### Data on change in volume per atom, distance to the site's neighbours and substitution energy for point defects in crystals that contain platinum

The table lists change in volume per atom, distance to the site's neighbours and substitution energy for 21 point defects in crystals that contain platinum, calculated with PET-OMat-S in UPET 0.3.1.

| crystal | crystal structure | defect | change in volume (%) | mean distance to neighbours (Å) | substitution energy (eV) |
|---|---|---|---|---|---|
| NiPd2PtSi2 | P-4m2 | Ag-doped, cell of 24 atoms | 0.857 | 2.71 | 1.7 |
| Pt2Ge | P-62m | Ga-doped, cell of 27 atoms | -0.156 | 2.61 | -0.5 |
| PdPtGe | P-62m | Ga-doped, cell of 27 atoms | -0.065 | 2.66 | -0.3 |
| ZrPtGe | half-Heusler | Ta-doped, cell of 24 atoms | -0.844 | 2.61 | 1.7 |
| Cs2PtI6 | Fm-3m | Ga-doped, cell of 36 atoms | -0.043 | 2.85 | -0.3 |
| PtIr | Pmmn | Co-doped, cell of 32 atoms | -0.836 | 2.73 | -0.2 |
| Pt | fcc | Zn-doped, cell of 27 atoms | -0.456 | 2.77 | -1.5 |
| TiPt3 | Cu3Au type | Mo-doped, cell of 32 atoms | 0.305 | 2.79 | 3.0 |
| PtSb2 | Pa-3 | Cu-doped, cell of 24 atoms | -0.130 | 2.70 | 1.7 |
| NiCu6Pt | P4/mmm | Au-doped, cell of 32 atoms | 0.526 | 2.64 | 0.3 |
| Ti2AlPt2P | R3m | Co-doped, cell of 24 atoms | -2.286 | 2.45 | 0.4 |
| InPt5P | P4/mmm | Ag-doped, cell of 28 atoms | -0.470 | 2.87 | 1.6 |
| BaPt2S3 | P4_12_12 | Ca-doped, cell of 24 atoms | -1.197 | 3.46 | 0.9 |
| GaHg2PtPb2 | R-3m | Al-doped, cell of 24 atoms | 2.736 | 2.99 | 0.9 |
| ThLaPt4Si4 | Cmmm | As-doped, cell of 30 atoms | 2.037 | 2.79 | 0.2 |
| Al3CuPt | P3m1 | Ag-doped, +2% biaxial strain in the (0001) plane, cell of 45 atoms | 0.203 | 2.74 | 2.7 |
| In2Pt | antifluorite | Bi-doped, cell of 24 atoms | 1.381 | 2.86 | 0.6 |
| CaPt5 | P6/mmm | Zr-doped, cell of 36 atoms | -0.441 | 3.37 | 0.4 |
| Pt2Si | I4/mmm | Ni-doped, cell of 24 atoms | -1.200 | 2.67 | 0.5 |
| PdPt3Si2 | C222 | Ag-doped, cell of 24 atoms | 0.993 | 2.75 | 1.5 |
| PtP2 | Pa-3 | As-doped, cell of 48 atoms | 0.558 | 2.43 | 0.5 |

In this set, the distance to the site's neighbours shows no clear dependence on the change in volume per atom. The change in volume per atom is largest for Al-doped GaHg2PtPb2 (2.736 %) and smallest for Co-doped Ti2AlPt2P (-2.286 %).

All defects are in the neutral charge state, and their energies are given for exchange of atoms with the pure elements.